Computed elastic constant C33 and mean nearest-neighbour distance for crystals of space group I4/mmm

Here are 6 crystals of space group I4/mmm, each with its elastic constant C33 and mean nearest-neighbour distance as calculated using r2SCAN in GPAW.

| crystal | C33 (GPa) | mean nearest-neighbour distance (Å) |
|---|---|---|
| BaCu2Se2 | 99.69 | 2.69 |
| WSi2 | 573.18 | 2.59 |
| BaLi2Se2 | 71.68 | 2.76 |
| CaC2 | 236.28 | 1.69 |
| In | 39.90 | 3.30 |
| NbSi2 | 413.45 | 2.68 |

In has the largest mean nearest-neighbour distance in the table, 3.30 Å, and CaC2 the smallest mean nearest-neighbour distance, 1.69 Å. A larger mean nearest-neighbour distance tends to go with a lower elastic constant C33 in this table. One pair that breaks the pattern is WSi2 and CaC2. Although WSi2 has a larger mean nearest-neighbour distance (2.59 Å, compared with 1.69 Å for CaC2), its elastic constant C33 is higher (573.18 GPa, compared with 236.28 GPa). With a mean nearest-neighbour distance of 2.69 Å, BaCu2Se2 nearly matches NbSi2 at 2.68 Å, yet the two part company on elastic constant C33, with 99.69 GPa and 413.45 GPa.